### Crystals that contain iodine: band gaps

For 17 crystals that contain iodine, band gaps were computed with PBEsol, using VASP 6.6.1, and are collected below. The mean atomic mass is not a calculated result but follows directly from the formula.

| crystal | structure | band gap (eV) | mean atomic mass (u) |
|---|---|---|---|
| CdI2 | CdI2 type | 2.4 | 122 |
| NaI | NiAs type | 3.5 | 75 |
| NaI | P6_3/mmc | 3.5 | 75 |
| Na2I | antifluorite | 0.0 | 58 |
| KI | Cm | 3.8 | 83 |
| NaI | I4/mmm | 3.5 | 75 |
| NaI | P1 | 3.3 | 75 |
| MgI | P4/nmm | 0.0 | 76 |
| KI | I4/mmm | 3.9 | 83 |
| KI | zinc blende | 3.9 | 83 |
| MgI | wurtzite | 0.0 | 76 |
| H2CI2 | Fmm2 | 2.7 | 54 |
| CsI | Amm2 | 3.8 | 130 |
| K2IBr | R-3m | 3.7 | 71 |
| Bi4I3BrO4 | P4mm | 1.6 | 113 |
| SbI3 | R-3 | 2.0 | 126 |
| ZrPbI6 | C2 | 1.2 | 132 |

Plotted against each other, mean atomic mass and band gap scatter without a clear trend in this set. The 4 crystals that contain potassium have a mean band gap of 3.8 eV, against 2.1 eV for the rest. A pair worth recording: NaI (NiAs type) and MgI (P4/nmm), nearly matched in mean atomic mass (75 u, 76 u) but clearly apart in band gap (3.5 eV, 0.0 eV). Expect the PBEsol band gaps to be on the small side compared with measurement.